Calculated surface energy, work function and mean nearest-neighbour distance for films that contain platinum

Below are the surface energy, work function and mean nearest-neighbour distance of 14 films that contain platinum. Each value comes from a PBE calculation carried out in VASP 6.6.1.

\begin{tabular}{lrrrrr}
\hline
crystal & crystal structure & film & surface energy (J/m²) & work function (eV) & mean nearest-neighbour distance (Å) \\
\hline
AuPt3(111) & Cu3Au type & 6.9 Å & 1.27 & 5.70 & 2.80 \\
InAuPdPt(110) & Pmm2 & 9.5 Å & 0.85 & 4.82 & 2.80 \\
AgPt(10-10) & R-3m & 6.5 Å & 1.30 & 4.99 & 2.74 \\
LiSc2Pt(110) & Heusler & 4.7 Å & 1.14 & 3.42 & 2.71 \\
TiPt(100) & Pmma & 11.6 Å & 1.81 & 4.21 & 2.69 \\
NiPtSn2(010) & Pnnm & 10.6 Å & 0.94 & 4.31 & 2.64 \\
Cu3Pt(111) & Cu3Au type & 6.5 Å & 1.37 & 5.09 & 2.60 \\
Al2NiPt(110) & Pmmm & 8.5 Å & 1.23 & 4.77 & 2.51 \\
NiPt(10-10) & R-3m & 4.7 Å & 1.87 & 5.16 & 2.49 \\
Pt2Si(100) & I4/mmm & 11.9 Å & 1.52 & 5.21 & 2.46 \\
PdPtSi2(010) & Pmc2\_1 & 12.2 Å & 1.87 & 4.76 & 2.42 \\
NiPtSiGe(100) & P2\_1 & 14.6 Å & 0.60 & 4.66 & 2.41 \\
PtSi(010) & Pnma & 5.4 Å & 1.39 & 4.79 & 2.40 \\
Pt2B(10-10) & P6\_3/mmc & 7.6 Å & 1.14 & 5.28 & 2.14 \\
\hline
\end{tabular}

The work function ranges from 3.42 eV for LiSc2Pt(110) up to 5.70 eV for AuPt3(111). Sorting the crystals by surface energy leaves their work function without any recognisable pattern.